## Crystals of space group P-4m2: density, formation energy and mean nearest-neighbour distance

PBEsol calculations in VASP supplied the density, formation energy and mean nearest-neighbour distance of the 11 crystals of space group P-4m2 in the following table. Mean atomic masses were obtained from the formulae rather than computed.

| crystal | density (g/cm³) | formation energy (eV/atom) | mean atomic mass (u) | mean nearest-neighbour distance (Å) |
|---|---|---|---|---|
| HfSn3S8 | 5.0 | -0.52 | 65.92 | 2.4846 |
| WSnS4 | 5.9 | -0.53 | 71.80 | 2.4621 |
| In3AuAs2Se2 | 6.4 | -0.22 | 106.15 | 2.6080 |
| WSiGe2 | 6.8 | 0.94 | 89.30 | 2.4150 |
| Zr2CuAuSi4 | 7.3 | -0.59 | 69.41 | 2.6130 |
| GaIn5Bi6 | 9.2 | -0.01 | 158.14 | 3.0877 |
| CdGeBi2 | 9.2 | 0.15 | 150.75 | 3.0101 |
| Cu7Ag2Pd3 | 10.3 | -0.05 | 81.65 | 2.5992 |
| Cu7Ag2Au3 | 12.6 | -0.01 | 104.29 | 2.6392 |
| Nb2Co3Ir3 | 14.8 | -0.42 | 117.41 | 2.6283 |
| TaPt2W5 | 19.6 | -0.07 | 186.29 | 2.5762 |

No crystal in the table exceeds TaPt2W5 in density (19.6 g/cm³), and none falls below HfSn3S8 (5.0 g/cm³). Sorting the table by mean atomic mass shows the density increasing for the most part.

The tendency fails for In3AuAs2Se2 relative to Cu7Ag2Pd3: the mean atomic mass is higher for In3AuAs2Se2 (106.15 u, as against 81.65 u), whereas the density is lower (6.4 g/cm³, as against 10.3 g/cm³). Although its atoms are heavier, In3AuAs2Se2 is the less dense of the two because they take up more room, with a volume per atom of 27.712 Å³ against 13.110 Å³ for Cu7Ag2Pd3. With nearly equal mean atomic mass, 106.15 u for In3AuAs2Se2 and 104.29 u for Cu7Ag2Au3, the two crystals differ clearly in density: 6.4 g/cm³ against 12.6 g/cm³.